Calculations with PBE in VASP gave the bulk modulus and volume per atom of 10 crystals that contain arsenic, which are collected in this table. With PBE, volumes tend to come out slightly too large, and densities correspondingly slightly too low.

\begin{tabular}{lrrr}
\hline
crystal & structure & bulk modulus (GPa) & volume per atom (Å³) \\
\hline
In3Sb2As & P3m1 & 40 & 34.20 \\
In4SbAsP2 & P-4m2 & 49 & 29.59 \\
BaMg2As2 & P-3m1 & 45 & 27.54 \\
Ga2In3As4P & R3m & 54 & 26.66 \\
Ga2InAs3 & P6\_3mc & 55 & 25.71 \\
Al5GaAs5P & Pmm2 & 69 & 23.10 \\
Al4GaAs2P3 & Imm2 & 75 & 21.90 \\
LiCdAs & half-Heusler & 47 & 21.26 \\
FeAs2 & Pnnm & 141 & 15.30 \\
Al2GaAsN2 & P3m1 & 106 & 14.59 \\
\hline
\end{tabular}

No crystal in the table had a volume per atom above that of In3Sb2As, which was 34.20 Å³, or below that of Al2GaAsN2, which was 14.59 Å³. Crystals with a higher bulk modulus mostly had a smaller volume per atom.

The tendency did not hold for Ga2InAs3 and LiCdAs. Ga2InAs3 had a bulk modulus of 55 GPa and a volume per atom of 25.71 Å³, while LiCdAs had 47 GPa and 21.26 Å³, so the higher bulk modulus came with the larger volume per atom. Of the crystals in the table, 4 contain indium. Their volume per atom averaged 29.04 Å³, whereas the others averaged 20.62 Å³.